For 12 crystals that contain oxygen, the table shows band gap and formation energy. These are results of r2SCAN calculations run in GPAW 26.7.0. Mean atomic mass is taken from the formula rather than calculated.

| crystal | band gap (eV) | formation energy (eV/atom) | mean atomic mass (u) |
|---|---|---|---|
| TaAsO (P2_1/c) | 0.000 | −1.3803 | 90.6 |
| ZnBi2O6 (Pmn2_1) | 0.283 | −0.9494 | 64.4 |
| BaBiO3 (C2/m) | 0.290 | −1.9808 | 78.9 |
| BaPbO3 (Imma) | 0.321 | −1.9192 | 78.5 |
| VCu3O4 (I-42m) | 0.428 | −1.3122 | 38.2 |
| Nb2VPO10 (Pm) | 1.261 | −2.3895 | 30.6 |
| NbPb2BiO6 (Pmm2) | 1.722 | −1.7822 | 81.2 |
| BaO (NiAs type) | 2.789 | −2.6905 | 76.7 |
| BaZr2SnO6 (Cmcm) | 2.822 | −3.0910 | 53.4 |
| TaAlPb2O6 (Fm-3m) | 3.174 | −2.4110 | 71.8 |
| Y4HfGe3O14 (R-3m) | 3.957 | −3.1089 | 44.4 |
| ZrHfGe2O8 (P422) | 4.205 | −2.7673 | 45.2 |

The band gap ranges from 0.000 eV for TaAsO to 4.205 eV for ZrHfGe2O8. On the whole, the formation energy is lower where the band gap is larger. VCu3O4 and BaBiO3 are an exception. The band gap of VCu3O4, 0.428 eV, exceeds that of BaBiO3, 0.290 eV, yet the formation energy of VCu3O4 is higher: −1.3122 eV/atom against −1.9808 eV/atom.